# Lattice parameter c, density and volume per atom of crystals of space group Pmmm that contain selenium

The table lists the calculated lattice parameter c, density and volume per atom of 6 crystals of space group Pmmm that contain selenium, obtained with rev-vdW-DF2 in VASP. Unlike the other quantities, the mean atomic mass is taken from the formula rather than calculated.

```
crystal	c (Å)	density (g/cm³)	mean atomic mass (u)	volume per atom (Å³)
Cu2SeCl2	9.17	3.968	55.4	23.18
Cu2SeBr2	9.38	4.645	73.2	26.16
Cu2SeI2	9.81	4.988	92.0	30.62
Cd3SnTeSe3	11.56	6.681	102.6	25.49
Pb8Se7S	12.32	8.027	140.2	28.99
Pb2TeSe	13.43	8.090	155.2	31.86
```

The largest lattice parameter c, 13.43 Å, belongs to Pb2TeSe, the smallest, 9.17 Å, to Cu2SeCl2. Every crystal holds the same rank by density as by lattice parameter c. In the series Cu2SeCl2 9.17 Å, Cu2SeBr2 9.38 Å, Cu2SeI2 9.81 Å, where one element moves down a group of the periodic table, the lattice parameter c rises at each step.